Using UPET at the PET-OMat-S level, we obtain the mean nearest-neighbour distance and bulk modulus of 10 crystals of space group Pmc2_1, listed in the table. The mean atomic mass does not come from the calculations. It follows from the formula.

```
crystal   mean nearest-neighbour distance (Å)  bulk modulus (GPa)  mean atomic mass (u)
PtIrSi2                                2.4228               195.9                110.87
NiIrSi2                                2.3438               185.6                 76.77
PdIrSi2                                2.4264               177.2                 88.70
TaPt2Si3                               2.4767               171.2                109.23
V2SiGe                                 2.4610               158.3                 50.65
TiPtSi2                                2.5002               136.8                 74.78
FeCoNi                                 2.4823               126.3                 57.82
Fe2TeC                                 2.0233               102.4                 62.83
GaAlAs2                                2.4812                63.3                 61.64
HfWO5                                  1.8691                46.0                 63.19
```

Sorting by mean atomic mass, we find that the bulk modulus mostly rises along with it. A comparison of HfWO5 and V2SiGe runs against this tendency. HfWO5 has the higher mean atomic mass of the two (63.19 u against 50.65 u), while its bulk modulus (46.0 GPa) is lower than that of V2SiGe (158.3 GPa). TaPt2Si3 and NiIrSi2 also depart from the tendency. TaPt2Si3 has the higher mean atomic mass of the two, at 109.23 u against 76.77 u, yet its bulk modulus of 171.2 GPa is lower than the 185.6 GPa of NiIrSi2.